Calculations with r2SCAN in the unnamed code gave net spin moments per atom for 10 crystals of space group I4mm, as tabulated below. The calculations used structures previously relaxed with PBEsol. The mean atomic mass column is derived from the formula and was not calculated.

| crystal | net moment per atom (μB) | mean atomic mass (u) |
|---|---|---|
| KNaMnF4 | 0.00 | 28 |
| KNaFeF4 | 0.00 | 28 |
| HfTi3CrN5 | 0.25 | 44 |
| Sr3ZrRuO7 | 0.17 | 47 |
| LaGdCuO4 | 1.00 | 61 |
| Fe3CoPd3 | 1.68 | 78 |
| Sr2Mn2ZnSn3 | 0.86 | 88 |
| Sr2Mn2ZnSb3 | 0.90 | 89 |
| Sr2Mn2ZnPb3 | 0.86 | 122 |
| Sr2Mn2ZnBi3 | 0.91 | 122 |

In most pairs of crystals, the one with the higher mean atomic mass also has the larger net spin moment per atom. Sr2Mn2ZnPb3 and LaGdCuO4 run against this tendency. Sr2Mn2ZnPb3 has the higher mean atomic mass, 122 u against 61 u, yet its net spin moment per atom is smaller: 0.86 μB against 1.00 μB.